Calculated density and mean nearest-neighbour distance of crystals of space group P4mm that contain silicon

The table lists the calculated density and mean nearest-neighbour distance of 6 crystals of space group P4mm that contain silicon, obtained with PET-MAD-S 1.6 in UPET 0.3.1. Mean atomic mass is fixed by the formula and needs no calculation.

```
crystal     density (g/cm³)  mean atomic mass (u)  mean nearest-neighbour distance (Å)
NiPtSi2               9.824                 77.49                                2.352
W2Mo2Si7Ge            8.484                 69.07                                2.581
HfTiCu2Si4            6.769                 58.22                                2.502
NiPdSi2               7.154                 55.32                                2.361
CoRuSi2               7.493                 54.04                                2.316
ScZrCu2Si4            5.000                 46.95                                2.532
```

The density ranges from 5.000 g/cm³ for ScZrCu2Si4 to 9.824 g/cm³ for NiPtSi2. Crystals with a higher mean atomic mass generally have a higher density.

The tendency does not hold for HfTiCu2Si4 and CoRuSi2: the mean atomic mass of HfTiCu2Si4 is higher (58.22 u against 54.04 u), while its density is lower (6.769 g/cm³ against 7.493 g/cm³). That HfTiCu2Si4 is less dense than CoRuSi2 while having heavier atoms follows from its volume per atom, 14.3 Å³ against 12.0 Å³.